The formation energy, density of states near the Fermi level and mean nearest-neighbour distance given here for 11 crystals of space group Cmmm are calculated values, obtained with PBEsol in VASP.

\begin{tabular}{lrrr}
\hline
crystal & formation energy (eV/atom) & DOS within 0.2 eV of the Fermi level (states/eV per atom) & mean nearest-neighbour distance (Å) \\
\hline
HfSnS4 & -0.88 & 0.075 & 2.50 \\
SrCd2O3 & -1.46 & 0.141 & 2.24 \\
RhWS2O2 & -0.89 & 0.521 & 2.12 \\
Ta2S5 & -0.65 & 0.530 & 2.37 \\
ZrSnTe4 & -0.30 & 0.548 & 2.86 \\
NbWS4 & -0.71 & 0.623 & 2.38 \\
Al2CoNi & -0.64 & 0.632 & 2.46 \\
TiMnGa2 & -0.32 & 0.652 & 2.64 \\
LaZn2Ni & -0.35 & 0.657 & 2.61 \\
CuPd3 & -0.06 & 1.107 & 2.68 \\
Ni2PtRu3 & 0.15 & 1.634 & 2.57 \\
\hline
\end{tabular}

A higher formation energy is in general accompanied by a higher density of states near the Fermi level. The tendency is not followed by ZrSnTe4 and Al2CoNi. Although the formation energy of ZrSnTe4 is higher (-0.30 eV/atom against -0.64 eV/atom), its density of states near the Fermi level is lower than that of Al2CoNi (0.548 states/eV per atom against 0.632 states/eV per atom). Averaged over the 3 crystals that contain nickel, the density of states near the Fermi level is 0.974 states/eV per atom, compared with 0.525 states/eV per atom for the rest of the table.